**Table of volume per atom and band gap for crystals of space group Amm2 that contain phosphorus**

We calculated the volume per atom and band gap of 9 crystals of space group Amm2 that contain phosphorus with PBEsol, using VASP 6.6.1, and collected the results in the table below.

| crystal | volume per atom (Å³) | band gap (eV) |
|---|---|---|
| In2W2PC | 16.622 | 0.0 |
| W3Mo3B2P2 | 12.646 | 0.0 |
| Mn3Ni2AgP3 | 11.948 | 0.0 |
| Li4Co4As3P | 13.482 | 0.0 |
| B4PN3 | 7.288 | 0.2 |
| Ga3InP4 | 21.380 | 1.0 |
| Al3GaAsP3 | 20.979 | 1.1 |
| Li4P3C2N | 20.191 | 0.5 |
| Al3InAsP3 | 22.193 | 0.8 |

The band gap and the volume per atom mostly move together here. A crystal with a larger band gap usually also has a larger volume per atom. For B4PN3 against In2W2PC it works the other way: the larger band gap belongs to B4PN3 (0.2 eV against 0.0 eV), but the volume per atom of B4PN3 is smaller (7.288 Å³ against 16.622 Å³). The band gaps from PBEsol are generally on the small side compared with measurements.